### A table of electron affinity, minimum direct gap and ionisation energy for films that contain bromine

This table lists the electron affinity, minimum direct gap and ionisation energy of 18 films that contain bromine. All values were calculated with HSE06@PBE in GPAW. The crystal structures were relaxed beforehand, with r2SCAN.

```
crystal	crystal structure	film	electron affinity (eV)	minimum direct gap (eV)	ionisation energy (eV)
NaBrO3(001)	P2_13	13.3 Å	1.709	6.21	7.911
LiBr(001)	rock salt	16.5 Å	1.400	6.01	7.389
Cs2SnBr6(111)	Fm-3m	12.5 Å	4.379	2.71	7.085
Cs2PtBr6(110)	Fm-3m	3.8 Å	4.142	2.97	7.071
K2PtBr6(111)	Fm-3m	11.5 Å	4.712	2.37	7.045
CdBiS2Br(010)	C2/m	4.0 Å	3.655	3.32	6.973
Cs2SeBr6(111)	Fm-3m	18.5 Å	3.986	2.82	6.768
CsAuBr3(100)	I4/mmm	11.5 Å	5.095	1.66	6.709
CsCdBr3(10-10)	P6_3/mmc	13.2 Å	2.364	4.17	6.534
KAgBr2(10-10)	P-3m1	14.7 Å	3.072	3.44	6.426
AgBr(001)	rock salt	14.2 Å	4.284	3.48	6.350
K5Br2Cl3(100)	C2/m	6.6 Å	1.875	4.44	6.312
Rb2SiI5Br(100)	I4mm	15.8 Å	5.096	1.20	6.298
CsGeBr2Cl(010)	Cm	12.0 Å	2.802	3.46	6.256
MgInBr3(001)	Pnma	22.7 Å	3.505	2.96	6.148
SrHBr(100)	P4/nmm	10.5 Å	1.274	4.68	5.951
Cs2IBr(110)	P4/mmm	15.5 Å	1.227	4.59	5.802
Si2Ge2Br(0001)	–	13 Å, H-capped, Br at the surface	4.642	1.30	5.715
```

Now compare minimum direct gap and electron affinity. Crystals with a larger minimum direct gap mostly have a smaller electron affinity. This is a tendency, not a strict rule. The trend does not hold for every pair. Compare AgBr(001) with MgInBr3(001). The minimum direct gap of AgBr(001) is 3.48 eV, that of MgInBr3(001) is 2.96 eV. But the electron affinity of AgBr(001) is larger, at 4.284 eV against 3.505 eV. For Rb2SiI5Br(100) the electron affinity is 5.096 eV. No crystal in the table goes above that. For Cs2IBr(110) it is 1.227 eV, and none goes below.